The table holds calculated mean nearest-neighbour distance and surface energy of 7 films with (110) faces. Method: CHGNet 0.3.0. Program: the chgnet package.

| crystal | crystal structure | film | mean nearest-neighbour distance (Å) | surface energy (J/m²) |
|---|---|---|---|---|
| ZnTe(110) | zinc blende | 10.9 Å | 2.6298 | 0.088 |
| CuBr(110) | zinc blende | 10.1 Å | 2.4342 | 0.028 |
| ZrO2(110) | I4_1/amd | 5.7 Å | 1.9928 | 1.166 |
| Hf2VRh(110) | P4/mmm | 6.8 Å | 2.7685 | 1.250 |
| ScN(110) | rock salt | 9.6 Å | 2.1333 | 1.497 |
| AuPd(110) | P4/mmm | 6.0 Å | 2.7907 | 0.777 |
| MnGa(110) | P4/mmm | 7.7 Å | 2.6310 | 0.757 |

No clear link between the surface energy and the mean nearest-neighbour distance appears here. The surface energy is highest for ScN(110) (1.497 J/m²) and lowest for CuBr(110) (0.028 J/m²).